### Surface energy and mean nearest-neighbour distance for a set of films with (11-20) faces

The surface energy and mean nearest-neighbour distance given here for 11 films with (11-20) faces are calculated values (PET-OMAD-S, UPET 0.3.1).

```
crystal             crystal structure    film  surface energy (J/m²)  mean nearest-neighbour distance (Å)
Ga2BiSb(11-20)                    R3m  11.2 Å                  0.423                                2.665
CuAuSn2(11-20)                  P-3m1   4.3 Å                  0.809                                2.594
HgSe(11-20)                  wurtzite   4.3 Å                  0.136                                2.552
AlGa2In2As5(11-20)                R3m   4.1 Å                  0.511                                2.467
PdS(11-20)                  NiAs type   9.0 Å                  0.594                                2.412
Nb2CN(11-20)                     R-3m   6.3 Å                  2.850                                2.099
MoN(11-20)                    WC type   7.1 Å                  2.104                                2.096
ScInN2(11-20)                    P3m1   3.5 Å                  1.386                                2.017
B3SbP2(11-20)                    P3m1  10.2 Å                  1.350                                1.975
ScGaN2(11-20)                    P3m1   8.5 Å                  1.411                                1.941
VGaC2(11-20)                     P3m1   5.1 Å                  1.475                                1.855
```

A larger mean nearest-neighbour distance is mostly accompanied by a lower surface energy in this table. Nb2CN(11-20) and B3SbP2(11-20) do not follow this trend. Nb2CN(11-20) has the larger mean nearest-neighbour distance (2.099 Å against 1.975 Å), but its surface energy is higher (2.850 J/m² against 1.350 J/m²). With 2.850 J/m², the surface energy of Nb2CN(11-20) is the highest in the set. With 0.136 J/m², that of HgSe(11-20) is the lowest.